**A computational survey of electron affinity, mean nearest-neighbour distance, ionisation energy and band gap in films that contain aluminium**

The table below summarises the electron affinity, mean nearest-neighbour distance, ionisation energy and band gap of 15 films that contain aluminium. All values were obtained from PBEsol calculations performed in VASP 6.6.1.

| crystal | crystal structure | film | electron affinity (eV) | mean nearest-neighbour distance (Å) | ionisation energy (eV) | band gap (eV) |
|---|---|---|---|---|---|---|
| Al2O3(11-20) | R3m | 7.5 Å | 3.5 | 1.80 | 6.71 | 3.202 |
| ScAlO3(001) | Pnma | 7.4 Å | 2.8 | 1.91 | 6.53 | 3.716 |
| GaAl3N4(100) | Pmn2_1 | 7.8 Å | 3.3 | 1.85 | 5.76 | 2.464 |
| AlGa2AsP2(010) | Cm | 3.9 Å | 3.8 | 2.31 | 5.60 | 1.795 |
| AlInP2(110) | I-42d | 8.0 Å | 4.2 | 2.39 | 5.55 | 1.399 |
| AlGa4AsP4(11-20) | R3m | 7.8 Å | 4.3 | 2.34 | 5.35 | 1.092 |
| AlGa3As2P2(11-20) | R3m | 9.8 Å | 4.5 | 2.37 | 5.22 | 0.750 |
| Al2Ga4SbAsP4(11-20) | – | 8 Å, As at the surface | 4.3 | 2.38 | 5.18 | 0.924 |
| AlIn2P2N(11-20) | P3m1 | 5.8 Å | 4.5 | 2.23 | 5.15 | 0.645 |
| ScAl3N4(010) | Cm | 8.0 Å | 2.5 | 1.87 | 4.97 | 2.476 |
| Al2B3SbN6(11-20) | – | 9 Å, Sb at the surface | 1.9 | 1.61 | 4.95 | 3.044 |
| GaAlN2(001) | – | 8 Å, Al at the surface | 2.7 | 2.03 | 4.95 | 2.242 |
| AlIn4Sb5(11-20) | R3m | 4.6 Å | 3.8 | 2.74 | 4.89 | 1.107 |
| Al2GaN3(11-20) | P-3m1 | 5.8 Å | 4.4 | 1.92 | 4.66 | 0.219 |
| ScAlN2(110) | P4/mmm | 12.9 Å | 2.5 | 2.09 | 3.66 | 1.137 |

The largest band gap in the table belongs to ScAlO3(001) (3.716 eV), and the smallest to Al2GaN3(11-20) (0.219 eV). A larger electron affinity is, for the most part, accompanied by a smaller band gap.

Comparing Al2O3(11-20) with ScAlN2(110) illustrates a departure from the trend. With an electron affinity of 3.5 eV against 2.5 eV, Al2O3(11-20) might be expected to follow the pattern, yet its band gap of 3.202 eV is larger than the 1.137 eV found for ScAlN2(110). The tendency is broken too by ScAlO3(001) relative to ScAl3N4(010): despite the larger electron affinity of ScAlO3(001) (2.8 eV, against 2.5 eV for ScAl3N4(010)), the band gap of ScAlO3(001) (3.716 eV) is larger than that of ScAl3N4(010) (2.476 eV).